Computed change in volume per atom and distance to the site's neighbours of point defects in crystals that contain nitrogen

The table below lists change in volume per atom and distance to the site's neighbours for 7 point defects in crystals that contain nitrogen, all calculated with PET-MAD-S 1.6 in UPET 0.3.1.

```
crystal     crystal structure                      defect  change in volume (%)  mean distance to neighbours (Å)
Si2GeSn3N8                 Pm  Ga-doped, cell of 28 atoms                -3.024                             1.91
Zr2Hf2TiN5                R3m  Sn-doped, cell of 40 atoms                 0.655                             2.24
Ti2N                 I4_1/amd   H-doped, cell of 30 atoms                -0.417                             2.09
Nb4N3                  I4/mmm                     6.67% O                 0.245                             2.29
Nb2CN                    R-3m                    7.14% Ti                -0.814                             2.18
Ti2Nb2CN3              I4/mmm   W-doped, cell of 32 atoms                -0.752                             2.15
MoN                  P6_3/mmc                    6.25% Cl                 3.486                             2.38
```

The largest change in volume per atom in the table belongs to MoN with 6.25% Cl (3.486 %), the smallest to Ga-doped Si2GeSn3N8 (-3.024 %). On the whole, the distance to the site's neighbours follows the change in volume per atom: a crystal with a larger change in volume per atom usually has a larger distance to the site's neighbours. Look at H-doped Ti2N and Nb2CN with 7.14% Ti to see that the rule is not strict: H-doped Ti2N has a larger change in volume per atom (-0.417 % against -0.814 %), but a smaller distance to the site's neighbours (2.09 Å against 2.18 Å).